Using VASP with optB88-vdW, we computed the densities of states near the Fermi level of 7 crystals that contain silver, and the table reports the results. The crystal structures had been relaxed with PBE before these calculations. Only the mean atomic mass is not a computed quantity here, as it is determined by the formula.

```
crystal            DOS within 0.2 eV of the Fermi level (states/eV per atom)  mean atomic mass (u)
Ag3Sb (Pmmn)                                                           0.257                111.34
MnAl4Ag (I4/mmm)                                                       0.424                 45.12
Li2AgSn (Heusler)                                                      0.306                 60.12
AlAg (R-3m)                                                            0.358                 67.43
CuAg5Sn2 (Pmm2)                                                        0.291                105.04
InAg2 (P6_3/mmc)                                                       0.268                110.19
InCuAg (P3m1)                                                          0.278                 95.41
```

The density of states near the Fermi level ranges from 0.257 states/eV per atom for Ag3Sb to 0.424 states/eV per atom for MnAl4Ag. Crystals with a higher mean atomic mass tend to have a lower density of states near the Fermi level, although the trend is not strict. AlAg runs against this trend. Its mean atomic mass is higher than that of Li2AgSn (67.43 u against 60.12 u), yet its density of states near the Fermi level is higher (0.358 states/eV per atom against 0.306 states/eV per atom).